Each row of the table is one of 7 bromine-doped crystals, and the columns give the maximum gap near the Fermi level and substitution energy. These values were obtained by calculation with PBE in CP2K 2026.2.

```
crystal   crystal structure                                                              defect  max. gap near the Fermi level (eV)  substitution energy (eV)
KNbSe2             P6_3/mmc  Br-doped, −2% biaxial strain in the (0001) plane, cell of 32 atoms                                 0.5                     1.400
SrCl2                  Pnnm                                          Br-doped, cell of 24 atoms                                 4.9                     0.450
Zn4TeS3               P-43m                                          Br-doped, cell of 32 atoms                                 1.1                     0.351
LiGaS2                P-3m1                                          Br-doped, cell of 36 atoms                                 1.4                     0.220
BiSb3Te6                  –                                   Br-doped, sheet, cell of 20 atoms                                 0.6                    −0.101
NaS                P6_3/mmc                                          Br-doped, cell of 32 atoms                                 1.2                    −0.439
Sb2TeSe2                  –                                   Br-doped, sheet, cell of 35 atoms                                 0.7                    −0.547
```

The largest maximum gap near the Fermi level belongs to Br-doped SrCl2 (4.9 eV), the smallest to Br-doped KNbSe2 (0.5 eV). Plotting substitution energy against maximum gap near the Fermi level for these crystals would give no clear trend. The defects here are neutral, and their energies are for atoms exchanged with the pure elements.